# Crystals of space group P-1 and their band gap and maximum atomic spin moment

Below you'll find band gap and maximum atomic spin moment for 8 crystals of space group P-1. These are calculated values. I used the unnamed code with r2SCAN. I didn't relax the structures with the method used here. They had been relaxed with PBE beforehand.

```
crystal     band gap (eV)  max. spin moment of an atom (μB)
NaVH3O              0.153                               0.7
NiCuRh2F12          0.000                               1.8
Li2TiCoO4           0.869                               2.5
La2FeSiO6           1.007                               3.4
FeCuPt2F12          0.000                               3.9
La2MnSiO6           2.295                               4.1
La2NiSiO6           2.637                               1.7
FeCuRh2F12          0.178                               4.0
```

The 3 crystals that contain lanthanum have a mean band gap of 1.980 eV. The others average 0.240 eV. Band gap and maximum atomic spin moment don't seem related here. Neither one tells you much about the other.